# Elastic constant C11, maximum zone-centre phonon frequency without LO shift and density for a set of crystals that contain silicon

Here 14 crystals that contain silicon are compared by their elastic constant C11, maximum zone-centre phonon frequency without LO shift and density, each value calculated with PBEsol as implemented in the unnamed code.

```
crystal          structure  C11 (GPa)  max. phonon at Γ, no LO shift (cm⁻¹)  density (g/cm³)
ZrPdSi               P-62m     263.83                                   364              7.8
ZrAlSiC             P4/mmm     228.49                                   475              4.3
Nb2V2Si4As3P          I4mm     366.70                                   524              6.2
Zn2Si         antifluorite     105.71                                   250              5.4
ZrVSiC              P4/mmm     337.48                                   491              5.5
SiO2              P4_12_12      52.01                                  1177              2.2
NiRu2Si6            I4/mmm     197.76                                   387              5.6
HfMoSi                P3m1     213.90                                   427              9.7
SrMg2Si2             P-3m1      51.98                                   283              2.5
Sr6SiSN2            P4/mmm     105.76                                   439              4.0
ZrNiSi4               R-3m     222.46                                   417              4.7
VMo4Si2Ge           I4/mcm     414.87                                   410              8.3
TiPd3Si8             Pm-3m     128.70                                   379              5.0
Ru4SiGe3                R3     349.51                                   410              9.8
```

Reading down the column, VMo4Si2Ge has the highest elastic constant C11, 414.87 GPa, and SrMg2Si2 the lowest, 51.98 GPa. Density and elastic constant C11 tend to move together here, a higher density mostly coming with a higher elastic constant C11. Compare HfMoSi with ZrVSiC. With 9.7 g/cm³ against 5.5 g/cm³, HfMoSi has the higher density, and still its elastic constant C11 is lower: 213.90 GPa against 337.48 GPa. Another exception appears with Zn2Si and ZrAlSiC: Zn2Si has the higher density (5.4 g/cm³ against 4.3 g/cm³), yet its elastic constant C11 is lower than that of ZrAlSiC (105.71 GPa against 228.49 GPa).